The table below lists the density and mean nearest-neighbour distance of 16 crystals of space group P6_3mc, calculated with PBEsol in VASP.

```
crystal   density (g/cm³)  mean nearest-neighbour distance (Å)
K2NaP                 1.8                               3.0255
ZrSiO4                2.2                               1.6816
AlBiO4                3.2                               1.7740
CaCdGeP2              4.2                               2.5725
Ga2InP3               4.4                               2.3854
ZrTiC2                5.3                               2.0553
Ge3Sn                 5.4                               2.5146
MgScPtSi              7.0                               2.6530
HgS                   7.6                               2.5488
HgTe                  7.9                               2.8199
HgSe                  8.0                               2.6606
WSiC2                 8.5                               1.9282
Al2CuIr               8.9                               2.4946
HgO                  10.3                               2.2303
Ru7B3                11.0                               2.1295
TlAuGe               11.9                               2.7127
```

We see no clear connection between the mean nearest-neighbour distance and the density among these crystals. The highest density belongs to TlAuGe, at 11.9 g/cm³. The lowest belongs to K2NaP, at 1.8 g/cm³.